Below are the band gap and electron affinity of 14 films with (11-20) faces, all calculated in the unnamed code at the PBEsol level.

| crystal | crystal structure | film | band gap (eV) | electron affinity (eV) |
|---|---|---|---|---|
| LaAlO3(11-20) | R-3c | 10.7 Å | 3.7 | 2.55 |
| CdCN2(11-20) | R-3m | 5.3 Å | 2.2 | 2.85 |
| Si2Ge3Sn(11-20) | P3m1 | 4.0 Å, H-capped | 1.9 | 3.00 |
| Mg2BrCl3(11-20) | P-6m2 | 8.6 Å | 3.1 | 3.53 |
| Zn5Te2Se2S(11-20) | R3m | 8.1 Å | 1.8 | 3.63 |
| MgZnO2(11-20) | R3m | 8.1 Å | 1.8 | 3.67 |
| Zn4TeSe2S(11-20) | P3m1 | 10.0 Å | 1.7 | 3.69 |
| Zn7Al7P5S7N2(11-20) | – | 13 Å, N at the surface | 1.7 | 3.72 |
| Ge2Sn(11-20) | P3m1 | 8.5 Å, H-capped | 0.7 | 3.76 |
| AlIn2Sb2As(11-20) | P3m1 | 8.8 Å | 0.8 | 3.98 |
| MgCdSeS(11-20) | P3m1 | 12.5 Å | 2.1 | 4.12 |
| Ga3AlAs4(11-20) | R3m | 8.0 Å | 0.9 | 4.13 |
| Zn2CdHgS4(11-20) | P3m1 | 7.9 Å | 1.8 | 4.20 |
| GdGaO3(11-20) | – | 7 Å, Ga at the surface | 1.6 | 4.86 |

In most pairs of crystals, the one with the larger band gap has the smaller electron affinity. MgCdSeS(11-20) goes against this: its band gap is larger than that of Zn4TeSe2S(11-20) (2.1 eV against 1.7 eV), yet its electron affinity is larger (4.12 eV against 3.69 eV). The largest electron affinity belongs to GdGaO3(11-20) (4.86 eV), the smallest to LaAlO3(11-20) (2.55 eV).